**The calculated formation energy, effective electron mass and effective hole mass of a set of crystals that contain carbon**

Here are 7 crystals that contain carbon, each with its formation energy, effective electron mass and effective hole mass as calculated using r2SCAN in VASP.

| crystal | formation energy (eV/atom) | electron mass (mₑ) | hole mass (mₑ) |
|---|---|---|---|
| B2TeC (I-42d) | 0.4557 | 0.264 | 0.4 |
| SrP2C (R-3m) | -0.2038 | 0.312 | 0.3 |
| Ge5SnC6 (Cm) | 0.4204 | 0.321 | 0.4 |
| Ti3Si5C8 (P-4) | -0.2288 | 0.675 | 1.6 |
| KTeCN (Pbcm) | -0.2971 | 0.838 | 1.8 |
| Sc2C3N6 (C2/m) | -0.8642 | 0.854 | 1.2 |
| Ca2HgC3N6 (C2/m) | -0.5738 | 1.333 | 0.9 |

For formation energy, B2TeC sits at the upper end of the table with 0.4557 eV/atom and Sc2C3N6 at the lower end with -0.8642 eV/atom. A higher formation energy tends to go with a smaller effective electron mass in this table. One pair that breaks the pattern is Ge5SnC6 and SrP2C. Although Ge5SnC6 has a higher formation energy (0.4204 eV/atom, compared with -0.2038 eV/atom for SrP2C), its effective electron mass is larger (0.321 mₑ, compared with 0.312 mₑ). A mean formation energy of -0.5784 eV/atom for the 3 crystals that contain nitrogen compares with 0.1109 eV/atom for all the others.